### Defect formation energy, maximum shift of a host atom and outward shift of the neighbours of point defects in crystals that contain lithium

All 10 point defects in crystals that contain lithium in the table were run with MACE-MPA-0 in MACE, and the columns give defect formation energy, maximum shift of a host atom and outward shift of the neighbours.

\begin{tabular}{lrrrrr}
\hline
crystal & crystal structure & defect & defect formation energy (eV) & max. shift of a host atom (Å) & mean outward shift of neighbours (Å) \\
\hline
LiCdPtSn & F-43m & Sn-on-Pt antisite, cell of 32 atoms & 2.345 & 0.3 & 0.14 \\
Li5Sn2 & R-3m & Sn vacancy, cell of 27 atoms & 1.456 & 0.3 & 0.03 \\
Li2CO3 & C2/c & O vacancy (3-fold site), cell of 35 atoms & 5.120 & 0.2 & -0.22 \\
Li3Sb & Fm-3m & Sb vacancy, cell of 63 atoms & 0.506 & 0.2 & -0.01 \\
BaLi4P2 & I4\_1/amd & Li-on-P antisite, cell of 28 atoms & 3.726 & 0.7 & 0.15 \\
Ba2LiOsO6 & Fm-3m & Li-on-Os antisite, cell of 40 atoms & 6.636 & 0.2 & 0.17 \\
LiCrSeS & R3m & S vacancy, cell of 27 atoms & 2.654 & 0.3 & 0.22 \\
LiFeP & P4/nmm & P vacancy, cell of 23 atoms & 3.586 & 0.1 & -0.04 \\
LiAlNi4Se8 & F-43m & Ni vacancy, cell of 27 atoms & 1.640 & 0.2 & 0.01 \\
Li5TaO5 & C2/m & Ta-on-Li antisite (site 2 of 3), cell of 33 atoms & 4.274 & 0.2 & 0.01 \\
\hline
\end{tabular}

For the Sb vacancy in Li3Sb the defect formation energy is 0.506 eV, the lowest in the set, whereas the Li-on-Os antisite in Ba2LiOsO6 reaches 6.636 eV, the highest. For these crystals, knowing the defect formation energy tells you little about the maximum shift of a host atom. Mean defect formation energy: 5.343 eV for the 3 crystals that contain oxygen, 2.273 eV for all the others. All defects here are neutral, with energies given for atoms exchanged with the pure elements.